**Crystals of the CsCl type: lattice parameter a, density of states near the Fermi level and density**

I computed lattice parameter a, density of states near the Fermi level and density for 18 crystals of the CsCl type with PW91, using GPAW. The results are in the table. The mean atomic mass is not a calculated result. It follows from the formula.

| crystal | a (Å) | DOS within 0.2 eV of the Fermi level (states/eV per atom) | density (g/cm³) | mean atomic mass (u) |
|---|---|---|---|---|
| SrTl | 4.1022 | 0.604 | 7.024 | 146.0 |
| HgTe | 3.8059 | 0.808 | 9.886 | 164.1 |
| YZn | 3.5667 | 1.144 | 5.630 | 77.1 |
| MgAg | 3.3311 | 0.287 | 5.938 | 66.1 |
| MgAu | 3.3066 | 0.289 | 10.163 | 110.6 |
| TiPt | 3.1796 | 1.421 | 12.550 | 121.5 |
| ZnAg | 3.1793 | 0.249 | 8.952 | 86.6 |
| TiPd | 3.1744 | 1.569 | 8.009 | 77.1 |
| HfCo | 3.1638 | 0.868 | 12.450 | 118.7 |
| LiAu | 3.1378 | 0.236 | 10.959 | 102.0 |
| AlPt | 3.0941 | 0.332 | 12.449 | 111.0 |
| IrSi | 3.0101 | 1.155 | 13.413 | 110.2 |
| TiNi | 3.0075 | 1.389 | 6.505 | 53.3 |
| CoGe | 2.9313 | 0.654 | 8.673 | 65.8 |
| AlNi | 2.8933 | 0.422 | 5.873 | 42.8 |
| AlCo | 2.8553 | 0.447 | 6.128 | 43.0 |
| NiSi | 2.8448 | 0.328 | 6.259 | 43.4 |
| CoSi | 2.7954 | 0.815 | 6.615 | 43.5 |

TiPd has the highest density of states near the Fermi level in the table, 1.569 states/eV per atom. LiAu has the lowest, 0.236 states/eV per atom. The density of states near the Fermi level and the density show no clear connection here. Replacing one element by the next in its group gives no steady trend in the density of states near the Fermi level: TiNi 1.389 states/eV per atom, TiPd 1.569 states/eV per atom, TiPt 1.421 states/eV per atom. Crystals that contain titanium (3 of them) show a mean density of states near the Fermi level of 1.460 states/eV per atom. The others show 0.576 states/eV per atom.